Defect formation energy and maximum shift of a host atom of point defects in crystals that contain zinc

Using PBE in VASP 6.6.1, we calculated the defect formation energy and maximum shift of a host atom of 14 point defects in crystals that contain zinc, and the results are listed below.

| crystal | crystal structure | defect | defect formation energy (eV) | max. shift of a host atom (Å) |
|---|---|---|---|---|
| Mg3Zn2CdO6 | Cm | Mg-on-Zn antisite (site 2 of 2), cell of 36 atoms | -2.4 | 0.031 |
| Mg2ZnCdTe4 | P3m1 | Li interstitial, cell of 33 atoms | 0.2 | 0.105 |
| ZnSnBi2 | R3m | Sn-on-Bi antisite (next to 1 Sn and 3 Zn), cell of 28 atoms | 0.3 | 0.085 |
| Zn2Cd4SeS5 | Cm | H interstitial, cell of 25 atoms | 1.8 | 0.542 |
| ZnGeAsN | P3m1 | Ge vacancy, cell of 35 atoms | 2.7 | 0.370 |
| Y3ZnTlP4 | P-43m | Zn vacancy, cell of 35 atoms | 2.8 | 0.214 |
| Mg3ZnO4 | P4/mmm | H interstitial, +1.6% biaxial strain in the (001) plane, cell of 33 atoms | 2.9 | 0.324 |
| ZnO | zinc blende | Zn interstitial, cell of 33 atoms | 3.4 | 0.204 |
| MgZnCd2Se4 | I-4 | Cd vacancy (site 2 of 2), cell of 31 atoms | 3.4 | 0.079 |
| Zn5CdS6 | P3m1 | S vacancy (site 4 of 6), cell of 35 atoms | 3.5 | 0.785 |
| Zn3Se2S | P3m1 | S vacancy, cell of 23 atoms | 3.5 | 0.711 |
| MgZn3HgS5 | R3m | Zn vacancy (site 2 of 3), cell of 29 atoms | 4.1 | 0.130 |
| Mg2Zn3CdS6 | P3m1 | Mg vacancy (site 2 of 2), cell of 35 atoms | 5.6 | 0.080 |
| Mg4ZnO5 | R-3m | Mg vacancy (site 1 of 2), cell of 39 atoms | 8.1 | 0.115 |

In this table, defect formation energy and maximum shift of a host atom show no clear relation to each other. For defect formation energy, the extremes are the Mg vacancy in Mg4ZnO5 (8.1 eV), with the highest value, and the Mg-on-Zn antisite in Mg3Zn2CdO6 (-2.4 eV), with the lowest value. Every defect is neutral. The energies count atoms as exchanged with the pure elements.